## Crystals that contain barium: band gap, density and formation energy

For 8 crystals that contain barium, the band gap, density and formation energy were calculated with WC using SIESTA, and the results are collected in the table below.

| crystal | structure | band gap (eV) | density (g/cm³) | formation energy (eV/atom) |
|---|---|---|---|---|
| BaGeO3 | P2_12_12_1 | 3.46 | 5.100 | −2.3559 |
| BaCrTeS | Pmm2 | 0.00 | 5.208 | −1.1288 |
| BaSrZr2O6 | Amm2 | 3.13 | 5.796 | −3.5078 |
| BaSrZr2O6 | Cmmm | 3.06 | 5.856 | −3.5779 |
| BaSrMnCoO5 | Pmmm | 0.00 | 6.108 | −2.2302 |
| Ba2ZrTiO6 | Amm2 | 2.20 | 6.206 | −3.4512 |
| BaBiClO2 | Cmcm | 3.15 | 6.353 | −2.1372 |
| Ba2ScTaO6 | Fm-3m | 3.00 | 7.168 | −3.4306 |

Within this set, knowing the density of a crystal says little about its band gap. Of the crystals listed, Ba2ScTaO6 has the highest density, at 7.168 g/cm³, and BaGeO3 the lowest density, at 5.100 g/cm³.

It is usual for WC to give band gaps below the measured values. Calculations of this kind do not show whether all of these crystals can be made, and some exist only on paper.